## Computed formation energy and lattice parameter a for crystals of space group P-62m that contain tellurium

The values in this table come from PBE calculations in VASP and cover the formation energy and lattice parameter a of 7 crystals of space group P-62m that contain tellurium. The formula alone fixes the mean atomic mass, so this column is not a calculated result. Calculations of this kind do not show whether all of these crystals can be made, and some of them exist only on paper.

```
crystal,mean atomic mass (u),formation energy (eV/atom),a (Å)
Zn5TeC2,59.82,0.34,6.3847
In3CuTe2S3,84.38,-0.20,9.3773
Na4Te6CO,73.80,-0.20,6.6405
Ti3P2Te3,73.54,-0.33,7.9240
Zr6FeTe2,95.38,-0.54,7.8331
K5NaTe3,66.81,-0.86,9.6284
Lu3CuTe2S3,104.43,-1.07,9.3867
```

In general, the lattice parameter a falls as the formation energy rises, although not in every case. In3CuTe2S3 departs from this tendency: its formation energy is higher than that of Zr6FeTe2 (-0.20 eV/atom against -0.54 eV/atom), yet its lattice parameter a is larger (9.3773 Å against 7.8331 Å). Of all entries, K5NaTe3 reaches the largest lattice parameter a (9.6284 Å), while Zn5TeC2 shows the smallest (6.3847 Å).